**Films that contain iron: maximum atomic spin moment and surface energy**

The table lists the maximum atomic spin moment and surface energy of 12 films that contain iron. All values were calculated with PBEsol in VASP.

```
crystal        crystal structure    film  max. spin moment of an atom (μB)  surface energy (J/m²)
FeNiB(010)                  Ima2   5.0 Å                              2.61                    3.2
FePt(11-20)                 R-3m   6.7 Å                              3.05                    2.3
Fe2As(100)                P4/nmm   7.1 Å                              2.48                    1.8
Fe3Ni(111)            Cu3Au type   4.1 Å                              2.68                    2.5
FeCo(10-10)                 R-3m   4.3 Å                              2.82                    2.7
FeCoPd(110)                 I4mm   3.9 Å                              3.03                    2.2
FeNiB2(010)               P2_1/m   6.0 Å                              1.27                    3.3
Fe2Ni(100)                  C2/m  12.3 Å                              2.77                    2.4
FeCo2Si(110)             Heusler   7.8 Å                              2.90                    2.2
HfFeGe(10-10)              P-62m  11.2 Å                              2.02                    2.5
Fe2Ni3Ru(110)             P4/mmm   5.3 Å                              2.93                    2.7
FeBi2(101)                I4/mcm  10.9 Å                              2.48                    0.5
```

In this set, the maximum atomic spin moment does not follow the surface energy in any clear way. For the 3 crystals that contain cobalt, the mean maximum atomic spin moment is 2.92 μB, against 2.48 μB for the rest. The maximum atomic spin moment ranges from 1.27 μB for FeNiB2(010) to 3.05 μB for FePt(11-20).